The table below lists the minimum direct gap, electron affinity and ionisation energy of 9 films with (11-20) faces, calculated with revPBE in SIESTA. Before the calculations, each structure was relaxed using PBE.

| crystal | crystal structure | film | minimum direct gap (eV) | electron affinity (eV) | ionisation energy (eV) |
|---|---|---|---|---|---|
| CsRbI2(11-20) | R-3m | 10.8 Å | 3.82 | 0.935 | 4.75 |
| LaLuO3(11-20) | P3m1 | 5.6 Å | 3.39 | 0.561 | 3.65 |
| LiAlO2(11-20) | R-3m | 7.1 Å | 3.39 | 2.153 | 5.54 |
| Li2WGeO6(11-20) | R-3 | 10.1 Å | 2.13 | 4.259 | 6.37 |
| B2PN(11-20) | R3m | 8.7 Å | 1.06 | 4.449 | 4.76 |
| Al3GaPN3(11-20) | P3m1 | 8.3 Å | 0.75 | 3.644 | 4.39 |
| Ga2SbAs(11-20) | R3m | 6.3 Å | 0.55 | 4.362 | 4.60 |
| BaCd2BiSb(11-20) | P3m1 | 7.4 Å | 0.45 | 2.871 | 3.32 |
| Al4InSb5(11-20) | R3m | 6.7 Å | 0.29 | 4.480 | 4.63 |

Crystals with a larger electron affinity tend to have a smaller minimum direct gap. Compare B2PN(11-20) and BaCd2BiSb(11-20): the electron affinity is 4.449 eV for B2PN(11-20) and 2.871 eV for BaCd2BiSb(11-20), so B2PN(11-20) has the larger electron affinity. Its minimum direct gap, however, is larger: 1.06 eV against 0.45 eV. Of all entries, CsRbI2(11-20) has the largest minimum direct gap (3.82 eV) and Al4InSb5(11-20) the smallest (0.29 eV).